# Table of crystals of space group P6_3/mmc that contain tellurium with volume per atom, density and formation energy

The volume per atom, density and formation energy of 6 crystals of space group P6_3/mmc that contain tellurium are given below. Each value is a calculated result. The calculations used PBEsol in Quantum ESPRESSO.

| crystal | volume per atom (Å³) | density (g/cm³) | formation energy (eV/atom) |
|---|---|---|---|
| KLiTe2 | 33.8 | 3.701 | -0.6435 |
| NaAuTe | 26.1 | 7.361 | -0.4589 |
| LiAuTe | 22.8 | 8.055 | -0.3968 |
| RbAuTe | 33.0 | 6.871 | -0.6047 |
| KCuTe | 27.7 | 4.601 | -0.5350 |
| KAuTe | 30.7 | 6.560 | -0.5995 |

The order by formation energy is the order by volume per atom turned around. Every crystal fits this. Of all crystals here, KLiTe2 has the largest volume per atom. Its value is 33.8 Å³. The smallest volume per atom is that of LiAuTe, at 22.8 Å³.